Each row holds one of 12 point defects in crystals that contain nitrogen, with its gap between filled and empty levels and maximum atomic spin moment as calculated by PBE in Quantum ESPRESSO.

| crystal | crystal structure | defect | gap between filled and empty levels (eV) | max. spin moment of an atom (μB) |
|---|---|---|---|---|
| Si3Ge3N8 | Cc | Si vacancy (site 1 of 3), cell of 27 atoms | 0.000 | 0.61 |
| GaIn3N4 | P3m1 | Ga vacancy, cell of 31 atoms | 0.037 | 0.57 |
| GaAlN2 | P3m1 | Ga vacancy (site 3 of 3), cell of 47 atoms | 0.187 | 0.50 |
| AlGa2N3 | P3m1 | Al vacancy (site 2 of 2), cell of 35 atoms | 0.000 | 0.49 |
| Al2Ga3InN6 | Cm | Al vacancy (site 1 of 2), cell of 35 atoms | 0.149 | 0.47 |
| ZrHf2N4 | Pm | F interstitial, cell of 29 atoms | 0.302 | 0.44 |
| Al2GaIn3N6 | P3m1 | Si-doped, cell of 36 atoms | 0.000 | 0.22 |
| Li16Nb2N8O | R-3 | N interstitial, cell of 28 atoms | 0.770 | 0.22 |
| Si2GeN4 | Pm | Sb-doped, cell of 28 atoms | 0.256 | 0.19 |
| Al4P3N | P-43m | Ge-doped, cell of 32 atoms | 0.000 | 0.17 |
| SiGe3N4O2 | P1 | S-doped, cell of 30 atoms | 0.000 | 0.12 |
| Ge3N4 | Fd-3m | In-doped, cell of 28 atoms | 0.000 | 0.10 |

Knowing the gap between filled and empty levels of a crystal here tells little about its maximum atomic spin moment.